Computed density of states near the Fermi level and work function of films with (11-20) faces that contain titanium

This table holds 10 films with (11-20) faces that contain titanium. Its columns give the density of states near the Fermi level and work function. All values came from PBE calculations in VASP 6.6.1. The geometries came from an earlier relaxation with PBEsol.

```
crystal,crystal structure,film,DOS within 0.2 eV of the Fermi level (states/eV per atom),work function (eV)
TiW2CN2(11-20),P-6m2,8.6 Å,0.525,4.410
Ti(11-20),P6/mmm,9.0 Å,1.519,4.395
Ti2Co2NiSi4(11-20),P3m1,7.5 Å,0.729,4.258
TiNbN2(11-20),P-6m2,8.7 Å,0.658,3.899
TiS(11-20),WC type,9.7 Å,0.867,3.535
TiAl(11-20),WC type,10.0 Å,0.835,3.462
Ti3AlN4(11-20),P3m1,8.0 Å,0.408,3.443
KTiSe2(11-20),R3m,5.6 Å,0.352,3.196
ZrTiVN3(11-20),P3m1,9.1 Å,0.508,2.989
LiTiO2(11-20),R-3m,8.6 Å,0.364,2.858
```

Work function and density of states near the Fermi level tended to rise together. A larger work function usually came with a higher density of states near the Fermi level. The tendency failed for TiW2CN2(11-20) and TiS(11-20). TiW2CN2(11-20) had a larger work function (4.410 eV against 3.535 eV). But its density of states near the Fermi level of 0.525 states/eV per atom was lower than the 0.867 states/eV per atom of TiS(11-20).

Compare TiW2CN2(11-20) with Ti(11-20). Their work function values were close, 4.410 eV and 4.395 eV. Their density of states near the Fermi level values, 0.525 states/eV per atom and 1.519 states/eV per atom, were clearly apart. Of all the crystals, TiW2CN2(11-20) reached the largest work function: 4.410 eV. LiTiO2(11-20) had the smallest work function: 2.858 eV.